Calculated maximum zone-centre phonon frequency without LO shift and elastic constant C13 of crystals that contain scandium

The table lists the maximum zone-centre phonon frequency without LO shift and elastic constant C13 of 14 crystals that contain scandium, calculated with MACE-MPA-0 in MACE 0.3.16.

| crystal | max. phonon at Γ, no LO shift (cm⁻¹) | C13 (GPa) |
|---|---|---|
| ScAl2InSe6 (R3) | 265.98 | 39.55 |
| Sc2AlGaSe6 (R3) | 280.47 | 23.92 |
| ScAl2InS6 (R3) | 331.88 | 55.90 |
| ScBiSeO2 (I4mm) | 485.96 | 28.37 |
| YSc2GaN4 (I4/mmm) | 504.57 | 112.02 |
| ScTaNO (P-6m2) | 540.15 | 155.74 |
| ScInO3 (R32) | 589.55 | 104.82 |
| ScFeO3 (R32) | 596.05 | 116.60 |
| SrSc2PbO6 (P4/mmm) | 606.03 | 67.75 |
| ScAlIn2O6 (R3) | 627.82 | 102.02 |
| LaLuScAlO6 (R3) | 642.21 | 58.99 |
| Sc2Hf3C4N (R3m) | 642.23 | 116.72 |
| ScBN2 (R3m) | 911.19 | 149.93 |
| ScInB4N6 (P3m1) | 1085.17 | 175.91 |

- A higher maximum zone-centre phonon frequency without LO shift mostly goes with a higher elastic constant C13.
- An exception is LaLuScAlO6: its maximum zone-centre phonon frequency without LO shift is higher than that of ScTaNO (642.21 cm⁻¹ against 540.15 cm⁻¹), yet its elastic constant C13 is lower (58.99 GPa against 155.74 GPa).
- No crystal in the table exceeds the elastic constant C13 of ScInB4N6 (175.91 GPa), and none falls below that of Sc2AlGaSe6 (23.92 GPa).